This entry records net spin moment per atom and mean nearest-neighbour distance for 18 single layers. None of the values are measured: each comes from a PBEsol calculation in the unnamed plane-wave code.

\begin{tabular}{lrr}
\hline
crystal & net moment per atom (μB) & mean nearest-neighbour distance (Å) \\
\hline
LaTbTe6 & 0.756 & 3.1216 \\
NiPd5Br2 & 0.330 & 2.6394 \\
CdFeBr4 & 0.667 & 2.6231 \\
CoPd5Cl2 & 0.540 & 2.5684 \\
Cr2IBr5 & 0.750 & 2.5034 \\
RuBr3 & 0.250 & 2.4762 \\
Fe2TeSe & 0.899 & 2.4054 \\
MnNiCl4 & 1.167 & 2.3966 \\
MgNiCl4 & 0.333 & 2.3949 \\
ZrTiVS6 & 0.071 & 2.3891 \\
V2ReMoSeS7 & 0.082 & 2.3457 \\
CuBrCl & 0.252 & 2.2960 \\
CrIO & 1.000 & 2.1952 \\
VBrO & 0.667 & 2.1296 \\
CrBrO & 1.000 & 2.1260 \\
Cr4Br3ClO4 & 1.000 & 2.1142 \\
CrClO & 1.000 & 2.0788 \\
NiCuO4 & 0.134 & 1.8519 \\
\hline
\end{tabular}

The largest net spin moment per atom in the table belongs to MnNiCl4 (1.167 μB), and the smallest to ZrTiVS6 (0.071 μB). As far as this table goes, knowing the net spin moment per atom of a crystal tells one little about its mean nearest-neighbour distance. Mean net spin moment per atom: 0.950 μB for the 5 crystals that contain chromium, 0.473 μB for all the others.